Calculations with SevenNet-l3i5+D3(BJ) in SevenNet gave the density and mean nearest-neighbour distance of 15 crystals that contain arsenic, which are listed in the table.

```
crystal      structure  density (g/cm³)  mean nearest-neighbour distance (Å)
Al4GaAs4P          I-4            3.801                               2.4073
SbAsP2              P1            5.128                               2.4260
GaAlAs2            R3m            4.468                               2.4574
GaAlAs2             Cm            4.460                               2.4580
Al2Ga3InAs6       P31m            4.816                               2.4710
AlInAs2         Pmn2_1            4.747                               2.4980
AlInAs2            R3m            4.721                               2.5061
GaIn4As5           I-4            5.475                               2.5572
AlIn3As4          P3m1            5.145                               2.5761
In5As3P2           R3m            5.224                               2.5880
BaZnAsF         P4/nmm            5.751                               2.6200
CdSnAs2          I-42d            5.585                               2.6362
InAs          wurtzite            5.524                               2.6421
CaMg2As2         P-3m1            3.495                               2.7116
Ca2As           I4/mmm            3.251                               2.9888
```

The highest density in the table belonged to BaZnAsF (5.751 g/cm³), the lowest to Ca2As (3.251 g/cm³). Knowing the density of a crystal here gave no clear indication of its mean nearest-neighbour distance.